# Electron mean free path at 300 K and mean nearest-neighbour distance across crystals of two elements

Here are the electron mean free path at 300 K and mean nearest-neighbour distance of 12 crystals of two elements, as obtained from PBEsol calculations with the unnamed code.

```
crystal    structure  electron mean free path at 300 K (nm)  mean nearest-neighbour distance (Å)
Ta3W          P4/mmm                                    5.7                                 2.81
IrRu2      CdI2 type                                    6.1                                 2.64
Ni3C          P6_322                                    6.5                                 1.87
ZrMo2    cubic Laves                                    9.4                                 2.82
Cu2Rh           Immm                                   10.0                                 2.57
TaW        CsCl type                                   12.5                                 2.78
W3Mo            Cmcm                                   15.9                                 2.72
AuPd3     Cu3Au type                                   16.1                                 2.78
AlNi            R-3m                                   18.5                                 2.48
TiC        rock salt                                   22.2                                 2.15
YSb        rock salt                                   29.0                                 3.06
HfOs       CsCl type                                   69.8                                 2.79
```

Of all entries, YSb has the largest mean nearest-neighbour distance (3.06 Å), while the mean nearest-neighbour distance of Ni3C is smallest (1.87 Å). For this set, knowing the mean nearest-neighbour distance tells you little about the electron mean free path at 300 K.